# Computed surface energy and mean nearest-neighbour distance for films that contain nickel

For 16 films that contain nickel, we calculated the surface energy and mean nearest-neighbour distance with r2SCAN, using the unnamed plane-wave code. The results are collected in the table below.

| crystal | crystal structure | film | surface energy (J/m²) | mean nearest-neighbour distance (Å) |
|---|---|---|---|---|
| CoNiSi2(010) | Pmc2_1 | 5.7 Å | 3.3 | 2.205 |
| Ni4Mo(100) | I4/m | 11.3 Å | 3.0 | 2.446 |
| Nb2Ni(100) | I4/mcm | 12.3 Å | 2.7 | 2.540 |
| MnNi3(311) | Cu3Au type | 6.3 Å | 2.5 | 2.417 |
| NiPtSi2(010) | Pmc2_1 | 22.9 Å | 2.2 | 2.315 |
| NiPdSi2(010) | Pmn2_1 | 16.1 Å | 1.8 | 2.334 |
| NiPtSiGe(100) | P2_1 | 10.8 Å | 1.7 | 2.341 |
| NiRhAs(001) | P4/nmm | 12.2 Å | 1.6 | 2.404 |
| Al2NiPt(100) | I4/mmm | 8.3 Å | 1.4 | 2.486 |
| CoNiAs2(11-20) | P-3m1 | 5.4 Å | 1.3 | 2.274 |
| InNiAg(100) | I4mm | 4.7 Å | 1.3 | 2.607 |
| LaNiBi(110) | half-Heusler | 11.7 Å | 1.0 | 2.692 |
| NiAsP(010) | Pca2_1 | 16.7 Å | 0.9 | 2.261 |
| TiNiGe2(110) | Pmn2_1 | 9.8 Å | 0.8 | 2.421 |
| Ni2SiGe(100) | P2_1 | 18.2 Å | 0.6 | 2.339 |
| KNi2Se2(100) | I4/mmm | 3.9 Å | 0.3 | 2.454 |

Among these crystals, CoNiSi2(010) has the highest surface energy, 3.3 J/m², and KNi2Se2(100) the lowest, 0.3 J/m². Sorting the crystals by mean nearest-neighbour distance does not bring any clear order into their surface energies. Although the mean nearest-neighbour distance of Ni4Mo(100) (2.446 Å) is close to that of KNi2Se2(100) (2.454 Å), their surface energies differ clearly, at 3.0 J/m² and 0.3 J/m².